### Density of states near the Fermi level and change in volume per atom of point defects in crystals that contain antimony

The following table holds 12 point defects in crystals that contain antimony. For each of them the density of states near the Fermi level and change in volume per atom were calculated with PBEsol, and the program used was VASP.

| crystal | crystal structure | defect | DOS within 0.4 eV of the Fermi level (states/eV per atom) | change in volume (%) |
|---|---|---|---|---|
| Ga2InSb2As | P3m1 | Pb-doped, cell of 24 atoms | 0.151 | 3.1 |
| FeSb | Cmcm | P-doped, cell of 32 atoms | 0.853 | −1.9 |
| AlBSbN | R3m | Ge-doped, cell of 28 atoms | 0.131 | 2.6 |
| Ga4Sb3P | P-43m | 16.7% Se | 0.172 | −0.9 |
| CaCuSb | P6_3/mmc | Te-doped, cell of 24 atoms | 0.338 | −0.1 |
| TiSb2 | I4/mcm | Mo-doped, cell of 24 atoms | 0.531 | −0.4 |
| In2SbP | R3m | 25% Sn | 0.328 | 3.2 |
| AlInSbP | R3m | 14.3% Ge | 0.134 | −2.1 |
| NaFe4Sb12 | Im-3 | 25% Ni | 0.622 | −0.3 |
| GeSnSb2 | R3m | 25% Se | 0.376 | −4.5 |
| In2SbAs | R3m | Cd-doped, cell of 28 atoms | 0.149 | −0.5 |
| MnPtSb | half-Heusler | 25% Zn | 0.336 | 2.0 |

If we sort the crystals by density of states near the Fermi level, their change in volume per atom follows no clear pattern. A similar density of states near the Fermi level does not guarantee a similar change in volume per atom. Pb-doped Ga2InSb2As has 0.151 states/eV per atom and Cd-doped In2SbAs has 0.149 states/eV per atom, but their changes in volume per atom are 3.1 % and −0.5 %.